### Crystals of space group Fm-3m that contain iodine: effective hole mass and lattice parameter a

Listed: effective hole mass and lattice parameter a of 10 crystals of space group Fm-3m that contain iodine. All values were calculated with PBEsol in VASP 6.6.1.

| crystal | hole mass (mₑ) | a (Å) |
|---|---|---|
| Cs2KSbI6 | 3.3 | 12.51 |
| Cs2LiSbI6 | 0.9 | 11.79 |
| Cs2LuAgI6 | 0.5 | 11.78 |
| Rb2LiSbI6 | 0.8 | 11.74 |
| K2LuAgI6 | 0.5 | 11.72 |
| K2LuAuI6 | 0.4 | 11.71 |
| K2LiSbI6 | 0.7 | 11.70 |
| K2LuCuI6 | 0.6 | 11.45 |
| K2ScCuI6 | 0.6 | 11.30 |
| Na6I3N | 3.7 | 10.62 |

Na6I3N has the largest effective hole mass (3.7 mₑ) and K2LuAuI6 the smallest effective hole mass (0.4 mₑ). The lattice parameter a does not follow the effective hole mass in any clear way here. Mean effective hole mass: 0.5 mₑ for the 4 crystals that contain lutetium, 1.7 mₑ for all others.